Calculated density of states near the Fermi level, maximum zone-centre phonon frequency without LO shift and mean nearest-neighbour distance of crystals that contain indium

We calculated the density of states near the Fermi level, maximum zone-centre phonon frequency without LO shift and mean nearest-neighbour distance for 6 crystals that contain indium using PBE in GPAW 26.7.0, and the results are gathered in the table. No calculation is behind the mean atomic mass. It is fixed by the composition given in the formula.

<table>
<tr><th>crystal</th><th>structure</th><th>DOS within 0.2 eV of the Fermi level (states/eV per atom)</th><th>max. phonon at Γ, no LO shift (cm⁻¹)</th><th>mean atomic mass (u)</th><th>mean nearest-neighbour distance (Å)</th></tr>
<tr><td>InBP2</td><td>R3m</td><td>0.1</td><td>711.73</td><td>46.9</td><td>2.1361</td></tr>
<tr><td>MgInHC</td><td>P4/mmm</td><td>0.1</td><td>870.72</td><td>38.0</td><td>2.2048</td></tr>
<tr><td>In2Pt</td><td>antifluorite</td><td>0.4</td><td>128.28</td><td>141.6</td><td>2.7974</td></tr>
<tr><td>InPt3</td><td>Cu3Au type</td><td>0.8</td><td>172.51</td><td>175.0</td><td>2.8615</td></tr>
<tr><td>YInAg</td><td>I4mm</td><td>0.8</td><td>136.78</td><td>103.9</td><td>3.0335</td></tr>
<tr><td>InSb</td><td>rock salt</td><td>0.7</td><td>97.68</td><td>118.3</td><td>3.0627</td></tr>
</table>

As a rough rule in this set, the larger the mean nearest-neighbour distance, the higher the density of states near the Fermi level, with some pairs breaking the pattern. A case that breaks the pattern is InSb. Its mean nearest-neighbour distance of 3.0627 Å is larger than the 2.8615 Å of InPt3, and yet its density of states near the Fermi level, at 0.7 states/eV per atom, is lower than the 0.8 states/eV per atom of InPt3.